The table lists the calculated Fermi velocity and density of states near the Fermi level of 17 crystals with the fcc structure, obtained with LDA in Elk. The structures had been relaxed with PBE before these calculations.

| crystal | mean Fermi velocity (×10⁵ m/s) | DOS within 0.2 eV of the Fermi level (states/eV per atom) |
|---|---|---|
| Au | 13.006 | 0.3 |
| Ni | 2.696 | 1.8 |
| Ag | 13.870 | 0.3 |
| Mo | 5.422 | 1.3 |
| Ta | 5.528 | 1.3 |
| Nb | 4.948 | 1.6 |
| K | 7.962 | 0.8 |
| Li | 7.777 | 0.5 |
| Ti | 3.381 | 1.8 |
| Pd | 2.787 | 2.2 |
| Ru | 6.696 | 1.1 |
| Pt | 4.154 | 1.9 |
| Cu | 10.869 | 0.3 |
| Ga | 14.806 | 0.4 |
| Sb | 13.214 | 0.7 |
| Co | 3.568 | 1.2 |
| W | 4.713 | 1.3 |

The crystals with a higher Fermi velocity mostly have a lower density of states near the Fermi level. Nb runs against this tendency: its Fermi velocity is higher than that of Co (4.948 ×10⁵ m/s vs. 3.568 ×10⁵ m/s), but its density of states near the Fermi level is higher (1.6 states/eV per atom vs. 1.2 states/eV per atom).